Computed values for crystals that contain nickel: volume per atom, minimum optical phonon frequency, maximum zone-centre phonon frequency without LO shift and Debye temperature

The table below lists the calculated volume per atom, minimum optical phonon frequency, maximum zone-centre phonon frequency without LO shift and Debye temperature of 11 crystals that contain nickel, obtained with PET-OMat-S in UPET 0.3.1.

| crystal | structure | volume per atom (Å³) | min. optical phonon at Γ (cm⁻¹) | max. phonon at Γ, no LO shift (cm⁻¹) | elastic Debye temperature (K) |
|---|---|---|---|---|---|
| FeNi2Mo | P4/mmm | 12.2 | 142.65 | 264.47 | 455 |
| Zn2CdNi | P4/mmm | 15.3 | 58.75 | 200.88 | 226 |
| Ti7NiSi8 | Pm | 14.6 | 70.92 | 447.73 | 549 |
| TiCoNi2Si4 | Pm | 12.9 | 85.05 | 425.49 | 427 |
| NiPd2IrSi2 | P3m1 | 14.4 | 100.30 | 381.38 | 289 |
| NbNiGe | P6_3mc | 14.7 | 136.91 | 261.41 | 412 |
| MnFeCoNi5 | Pmm2 | 11.1 | 151.67 | 282.24 | 479 |
| NiCuSi | half-Heusler | 13.3 | 219.21 | 306.56 | 206 |
| Ti3NiSi8 | Pm-3m | 16.4 | -110.13 | 395.38 | 376 |
| TiNiGe | half-Heusler | 15.1 | 235.08 | 274.03 | 462 |
| AlGaNiPd | P4mm | 13.5 | 96.05 | 299.71 | 333 |

At one end of the range sits Ti7NiSi8, with a Debye temperature of 549 K. At the other end is NiCuSi, with 206 K. Knowing the volume per atom of a crystal here tells us little about its Debye temperature. Splitting the table helps here: the 4 crystals that contain titanium average 454 K in Debye temperature, the remaining ones 343 K. Negative values in the phonon frequencies should be read as imaginary frequencies. Where they appear, the structure is not stable in this form.